### Point defects in crystals that contain oxygen: maximum gap near the Fermi level and maximum atomic spin moment

This table holds calculated maximum gap near the Fermi level and maximum atomic spin moment for 14 point defects in crystals that contain oxygen. The method was HSE06@PBE, and the program was GPAW. The input structures had been relaxed with PBEsol first.

```
crystal     crystal structure                                          defect  max. gap near the Fermi level (eV)  max. spin moment of an atom (μB)
Mg4ZnO5                  C2/m                      As-doped, cell of 30 atoms                                1.87                               0.3
BaSb2O6                 P-31m                    Sb vacancy, cell of 26 atoms                                1.87                               0.4
LiAlO2               P4_12_12               Al interstitial, cell of 33 atoms                                2.00                               0.1
HfO2                   rutile                                         6.25% N                                2.72                               0.3
Al2O3                     R-3                       P-doped, cell of 40 atoms                                2.77                               0.3
ZrO2                     Pnma                                         6.25% N                                2.91                               0.3
LiTaO3                   Cmcm                      Sn-doped, cell of 30 atoms                                3.22                               0.4
Zr3HfO8                 P-42m      Zr vacancy (site 1 of 2), cell of 23 atoms                                3.23                               0.4
SiO2                       P1                       N-doped, cell of 24 atoms                                3.32                               0.3
Li8ZrO6                   R-3                                         16.7% N                                3.36                               0.3
Si2N2O                 Cmc2_1                       C-doped, cell of 30 atoms                                3.47                               0.2
Li3Al2GaO6               C2/m                      Hg-doped, cell of 36 atoms                                3.50                               0.2
ZrHfO4                  P-4m2  6.25% N, −1% biaxial strain in the (001) plane                                3.72                               0.2
BPO4                      I-4                     B vacancy, cell of 29 atoms                                6.13                               0.4
```

Plotted against the maximum gap near the Fermi level, the maximum atomic spin moment shows no clear pattern.